All values in the table come from RPBE calculations in SIESTA, and they cover the Debye temperature and elastic constant C13 of 9 crystals of three elements.

```
crystal            elastic Debye temperature (K)  C13 (GPa)
NiPtRu2 (P4/mmm)                          411.96     201.69
TiMoN2 (P-3m1)                            816.85     156.07
HfNbC2 (P4/mmm)                           622.86     117.42
Hf2SN2 (P6_3/mmc)                         368.62      95.98
LiLa2Rh2 (P4/mbm)                         177.40      53.40
Cd2SeS (P-4m2)                            199.62      43.06
Al2SbAs (P-4m2)                           325.10      37.57
BaAuBi (P6_3/mmc)                         156.50      15.10
NaLiHg (P-6m2)                            144.52      10.22
```

Where the elastic constant C13 is higher, the Debye temperature tends to be higher too. LiLa2Rh2 and Al2SbAs go the other way. The elastic constant C13 is 53.40 GPa for LiLa2Rh2 and 37.57 GPa for Al2SbAs, so higher for LiLa2Rh2, but the Debye temperature of LiLa2Rh2 is lower, 177.40 K against 325.10 K. Looking at elastic constant C13, NiPtRu2 comes out highest at 201.69 GPa and NaLiHg lowest at 10.22 GPa.